Listed below are 15 crystals that contain niobium together with their density and volume per atom, as calculated in VASP 6.6.1 at the PBE level.

```
crystal,density (g/cm³),volume per atom (Å³)
Nb2IrWO8 (Cmm2),8.2,11.64
NbCr2 (P6_3/mmc),7.8,13.95
Ti5NbN6 (P-3m1),5.9,9.79
TaNbN (Cm),11.8,13.51
ZrTaNb4N6 (P3m1),9.2,10.99
Ta2NbVGe2 (P3m1),10.3,17.51
ZrNbSi2 (Immm),5.9,17.02
HfNbO4 (C2/m),6.6,14.04
HfNb4C5 (R-3m),8.8,11.49
Ta3NbAsP3 (Cm),10.2,16.33
Nb6SnPb (Pm-3),9.6,19.05
Nb5Ga13 (Cmmm),7.8,16.26
TaNbCo6 (P4/mmm),10.9,11.97
ZrTiNb2N4 (C2/m),7.3,10.88
HfNbAlC (P-6m2),8.3,15.54
```

In this table there is no clear relation between the density and the volume per atom. Recall that density equals mean atomic mass over volume per atom. For a mass in u and a volume in Å³, the factor 1.6605 converts the result to g/cm³. If we separate out the 4 crystals that contain nitrogen, their mean volume per atom comes to 11.29 Å³, compared with 14.98 Å³ for the rest.